Using UPET, the formation energy, mean nearest-neighbour distance and density of 9 crystals that contain gold were calculated with PET-OMat-S. The results are set out in the table below.

| crystal | formation energy (eV/atom) | mean nearest-neighbour distance (Å) | density (g/cm³) |
|---|---|---|---|
| Rb3Ag2AuC6N6 (P-1) | -0.13 | 1.6271 | 2.8 |
| Au2SnS3 (Cc) | -0.23 | 2.3517 | 5.1 |
| Zn4Cu2AuPt (Pmmm) | -0.24 | 2.6612 | 11.4 |
| Ag4AuBi (C2) | 0.04 | 2.9571 | 11.6 |
| Cu3Au2PdSn2 (Pm) | -0.12 | 2.7226 | 11.6 |
| Ni3Au (Fm-3m) | 0.15 | 2.5411 | 12.3 |
| Th2CoAu3 (P-6m2) | -0.49 | 2.8484 | 13.9 |
| ThAu2 (P6/mmm) | -0.74 | 2.9469 | 15.2 |
| GaAu5 (R32) | -0.07 | 2.9096 | 16.4 |

On the whole, the density is higher where the mean nearest-neighbour distance is larger, though the tendency is not without exceptions. An exception is Ag4AuBi: its mean nearest-neighbour distance is larger than that of Th2CoAu3 (2.9571 Å against 2.8484 Å), yet its density is lower (11.6 g/cm³ against 13.9 g/cm³). Looking down the column for mean nearest-neighbour distance, we find the largest value for Ag4AuBi (2.9571 Å) and the smallest for Rb3Ag2AuC6N6 (1.6271 Å).